Computed phonon-limited resistivity at 300 K, electron mean free path at 300 K and volume per atom of crystals that contain platinum

For 11 crystals that contain platinum, the phonon-limited resistivity at 300 K, electron mean free path at 300 K and volume per atom given below were calculated with r2SCAN using the unnamed code.

| crystal | resistivity from phonons at 300 K (μΩ cm) | electron mean free path at 300 K (nm) | volume per atom (Å³) |
|---|---|---|---|
| CaPt6B2 (P6/mmm) | 7.86 | 19.20 | 16.319 |
| PtRhSi (half-Heusler) | 3.38 | 29.41 | 14.794 |
| Pt3Ir (P4/mmm) | 13.03 | 4.42 | 15.030 |
| CuPt (WC type) | 4.30 | 19.96 | 13.663 |
| CuPt3 (Cmmm) | 6.13 | 10.85 | 14.463 |
| Pt3Mo (I4/mmm) | 14.34 | 6.62 | 15.162 |
| LaGa3Pt (I4mm) | 26.85 | 6.37 | 20.053 |
| NbPtIrRu (P4mm) | 16.91 | 7.30 | 15.189 |
| Cu2Pt (Cmcm) | 3.37 | 35.89 | 12.900 |
| Al3PtRu2 (P4/mmm) | 7.32 | 20.40 | 13.543 |
| PdPtTe4 (P-3m1) | 27.59 | 6.97 | 25.468 |

Of all entries, the largest volume per atom belongs to PdPtTe4 (25.468 Å³) and the smallest volume per atom to Cu2Pt (12.900 Å³). On the whole, the volume per atom increases with the phonon-limited resistivity at 300 K, though the trend admits exceptions. Al3PtRu2 has a higher phonon-limited resistivity at 300 K than PtRhSi (7.32 μΩ cm against 3.38 μΩ cm), yet its volume per atom is smaller, at 13.543 Å³ against 14.794 Å³. The tendency is also broken by Pt3Mo and CaPt6B2, since the higher phonon-limited resistivity at 300 K belongs to Pt3Mo (14.34 μΩ cm, against 7.86 μΩ cm for CaPt6B2) while Pt3Mo has the smaller volume per atom (15.162 Å³, against 16.319 Å³). The mean volume per atom is 13.675 Å³ for the 3 crystals that contain copper and 16.945 Å³ for all other crystals in the table.